## The distance to the site's neighbours and change in volume per atom of point defects in crystals that contain tellurium

For 11 point defects in crystals that contain tellurium, the distance to the site's neighbours and change in volume per atom were calculated with MACE-MPA-0 using MACE, and the results are collected in the following table.

```
crystal       crystal structure                                          defect  mean distance to neighbours (Å)  change in volume (%)
Zn4Cd2Te3Se3               P3m1                                          25% Al                             2.56                  -1.2
BeTeO4                      I-4                      Au-doped, cell of 30 atoms                             2.04                   8.5
GeTe                        R3m                                        12.5% Cr                             2.96                  -3.0
Zn3TeO6                      R3                                        8.33% Fe                             2.06                   0.5
ZnCdTe2                    P3m1  25% Mn, +2% biaxial strain in the (0001) plane                             2.79                   0.4
Ge2SnTeSe2                 P3m1                                         12.5% P                             2.82                  -2.2
MgZnCdTe3                  P3m1                       I-doped, cell of 36 atoms                             3.11                   0.3
Ga2TeS2                  I4_1md                       P-doped, cell of 30 atoms                             2.33                   1.0
MgHgTe2                   I-42d                      As-doped, cell of 40 atoms                             2.60                  -1.2
InTlTe2                  I4/mcm                      Mg-doped, cell of 32 atoms                             3.60                   2.4
Sn4Te3Se                   C2/m                                        6.25% Al                             2.99                   1.4
```

Within this set, the distance to the site's neighbours of a crystal gives little indication of its change in volume per atom. Au-doped BeTeO4 and Zn3TeO6 with 8.33% Fe have almost the same distance to the site's neighbours, 2.04 Å and 2.06 Å, yet their values of the change in volume per atom differ clearly, at 8.5 % and 0.5 %. The two ends of the range in distance to the site's neighbours are marked by Mg-doped InTlTe2, with 3.60 Å, and by Au-doped BeTeO4, with 2.04 Å.